## Films that contain carbon: work function and surface energy

Below are 10 films that contain carbon. For each one the table gives the work function and surface energy, as calculated with PBE in CP2K 2026.2.

```
crystal             crystal structure   film  work function (eV)  surface energy (J/m²)
Ta2NbC3(010)                     Immm  4.5 Å                 3.3                    1.7
TiMoC(11-20)                     P3m1  6.0 Å                 3.4                    3.1
TaMoCN(11-20)                    P3m1  7.3 Å                 4.0                    2.7
TaSiC2(11-20)                    P3m1  6.4 Å                 4.1                    1.9
ZrTa5C6(100)                     C2/m  9.6 Å                 4.2                    3.5
WMoC2(100)                       Imm2  4.4 Å                 4.3                    3.6
TaVC2(10-10)                     R-3m  5.3 Å                 4.3                    3.3
V2AlC(10-10)                 P6_3/mmc  5.0 Å                 4.3                    2.8
Ta3CN2(010)                      Amm2  4.6 Å                 4.4                    3.2
Si3Ge2Sn2C3(11-20)                R3m  5.4 Å                 4.8                    0.9
```

For surface energy, the extremes are WMoC2(100) (3.6 J/m²), with the highest value, and Si3Ge2Sn2C3(11-20) (0.9 J/m²), with the lowest value. In this table, work function and surface energy show no clear relation to each other.